**Maximum zone-centre phonon frequency without LO shift, volume per atom, formation energy and minimum optical phonon frequency for a set of crystals of two elements**

Here you find 9 crystals of two elements with their maximum zone-centre phonon frequency without LO shift, volume per atom, formation energy and minimum optical phonon frequency, all calculated with WC using SIESTA.

```
crystal   structure  max. phonon at Γ, no LO shift (cm⁻¹)  volume per atom (Å³)  formation energy (eV/atom)  min. optical phonon at Γ (cm⁻¹)
Nb2S5        I4/mmm                                 512.1                 34.04                     −0.5413                           −51.82
Li2O          Pn-3m                                 745.0                 12.08                     −1.6702                           −26.25
NiW          P4/mmm                                 215.4                 13.00                      0.0601                           163.77
Al3Cd         P-6m2                                 308.8                 17.64                      0.0546                            52.18
RuS2         rutile                                 488.9                 17.20                     −0.5011                           −70.71
In2O          Pn-3m                                 320.0                 22.02                     −0.3646                           −87.38
Ag3Bi    Cu3Au type                                 139.9                 20.00                      0.0809                            75.89
Cu3Se2         P4mm                                 246.8                 16.29                     −0.0360                            85.62
MgS3        P-42_1m                                 430.1                 21.72                     −0.5810                            47.94
```

On the whole, maximum zone-centre phonon frequency without LO shift falls as formation energy rises in this table, though not in every case. Not every pair fits. The maximum zone-centre phonon frequency without LO shift of Nb2S5 is higher than that of MgS3 (512.1 cm⁻¹ against 430.1 cm⁻¹), although the formation energy of Nb2S5 is higher (−0.5413 eV/atom against −0.5810 eV/atom). If a frequency in this table is negative, read it as imaginary. I treat an imaginary frequency as a sign that the structure is not stable in the form given here.